Calculations with r2SCAN in VASP 6.6.1 give the effective hole mass, formation energy, mean nearest-neighbour distance and density of the 10 crystals that contain phosphorus shown in the table.

| crystal | structure | hole mass (mₑ) | formation energy (eV/atom) | mean nearest-neighbour distance (Å) | density (g/cm³) |
|---|---|---|---|---|---|
| Li4MgP2 | R-3m | 0.80 | -0.68 | 2.4679 | 1.43 |
| CdP2 | I4_122 | 0.54 | -0.18 | 2.3444 | 4.30 |
| Al2In2SbAs2P | Pm | 0.35 | -0.42 | 2.4917 | 4.63 |
| B5As2P3 | C2 | 0.25 | -0.33 | 1.9813 | 3.97 |
| Al2In4SbAs3P2 | P1 | 0.19 | -0.42 | 2.4926 | 4.82 |
| Ga2AsP | P-4m2 | 0.17 | -0.48 | 2.3926 | 4.75 |
| Ga2In4As3P3 | P1 | 0.12 | -0.39 | 2.4636 | 5.06 |
| AlIn5As5P | Pm | 0.10 | -0.42 | 2.5656 | 5.16 |
| In3As2P | Cmc2_1 | 0.10 | -0.38 | 2.5863 | 5.28 |
| In8As5P3 | Pm | 0.08 | -0.38 | 2.5904 | 5.25 |

At one end of the density range stands In3As2P with 5.28 g/cm³. At the other end stands Li4MgP2 with 1.43 g/cm³. Crystals with a larger effective hole mass tend to have a lower density. The trend does not hold for every pair. CdP2 has the larger effective hole mass (0.54 mₑ against 0.25 mₑ), yet its density is higher than that of B5As2P3 (4.30 g/cm³ against 3.97 g/cm³). Of the crystals in the table, 6 contain indium. Their mean density is 5.03 g/cm³, against 3.61 g/cm³ for the others.